We report the maximum atomic spin moment and maximum gap near the Fermi level of 8 manganese-doped crystals. The values were obtained from HSE06 calculations in VASP 6.6.1. The calculations used structures that had previously been relaxed with r2SCAN.

| crystal | crystal structure | defect | max. spin moment of an atom (μB) | max. gap near the Fermi level (eV) |
|---|---|---|---|---|
| GaBPN | Pmn2_1 | Mn-doped, cell of 32 atoms | 3.8 | 0.8 |
| ScBiSb2Se6 | – | Mn-doped, sheet, cell of 40 atoms | 4.2 | 0.8 |
| WO3 | P6/mmm | Mn-doped, cell of 24 atoms | 2.8 | 0.8 |
| Mg5Te3Se2 | R-3m | Mn-doped, cell of 30 atoms | 4.5 | 1.1 |
| Cu2O | Pn-3m | Mn-doped, cell of 48 atoms | 4.2 | 1.3 |
| ZnSe | wurtzite | Mn-doped, cell of 36 atoms | 4.5 | 2.4 |
| Ge3N4 | Fd-3m | Mn-doped, cell of 28 atoms | 3.1 | 2.4 |
| ScVO4 | I4_1/a | Mn-doped, cell of 24 atoms | 1.9 | 3.1 |

The maximum gap near the Fermi level does not follow the maximum atomic spin moment in any clear way here.